### Computed substitution energy and density of states near the Fermi level for point defects in crystals that contain aluminium

The following table summarizes the substitution energy and density of states near the Fermi level of 16 point defects in crystals that contain aluminium, as calculated with GPAW at the PBE level.

| crystal | crystal structure | defect | substitution energy (eV) | DOS within 0.4 eV of the Fermi level (states/eV per atom) |
|---|---|---|---|---|
| Ti4Al3Ga | Pmmm | Nb-doped, cell of 32 atoms | 0.18 | 0.830 |
| NbAl2Ni | I-4m2 | Zn-doped, cell of 36 atoms | 0.62 | 0.809 |
| Cr2Al | I4/mmm | Si-doped, cell of 27 atoms | −0.36 | 0.791 |
| Zr4AlCdC2 | P-6m2 | Zn-doped, −0.75% biaxial strain in the (0001) plane, cell of 32 atoms | 0.69 | 0.590 |
| AlMo3 | Pm-3n | Mn-doped, cell of 32 atoms | 1.39 | 0.537 |
| Al6Co2Ni3Ir | I4/mmm | Cu-doped, cell of 24 atoms | 0.86 | 0.504 |
| TiAl2 | I4_1/amd | Pb-doped, cell of 24 atoms | 1.59 | 0.489 |
| AlNi | CsCl type | Cr-doped, cell of 32 atoms | 1.53 | 0.472 |
| Al | fcc | Ga-doped, cell of 27 atoms | 0.12 | 0.413 |
| Al6Co5Ru | P4/mmm | Ir-doped, cell of 24 atoms | −0.68 | 0.392 |
| ZnAl | R-3m | In-doped, cell of 32 atoms | 0.57 | 0.325 |
| AlCu3 | P4/mmm | Sn-doped, cell of 32 atoms | 1.03 | 0.295 |
| BaCaAl8 | Cmmm | Cs-doped, cell of 40 atoms | 2.00 | 0.288 |
| ZnAl4Cu | I422 | Li-doped, cell of 24 atoms | 0.40 | 0.278 |
| AlB4Sb5 | R3m | S-doped, cell of 30 atoms | 1.01 | 0.161 |
| SrAl2Si2 | P-3m1 | Y-doped, cell of 30 atoms | −0.28 | 0.160 |

Within this set, the substitution energy and the density of states near the Fermi level appear to be unrelated. The highest substitution energy in the table is found for Cs-doped BaCaAl8 (2.00 eV), and the lowest for Ir-doped Al6Co5Ru (−0.68 eV). The energies reported for the defects, which are all neutral, correspond to the exchange of atoms with the pure elements.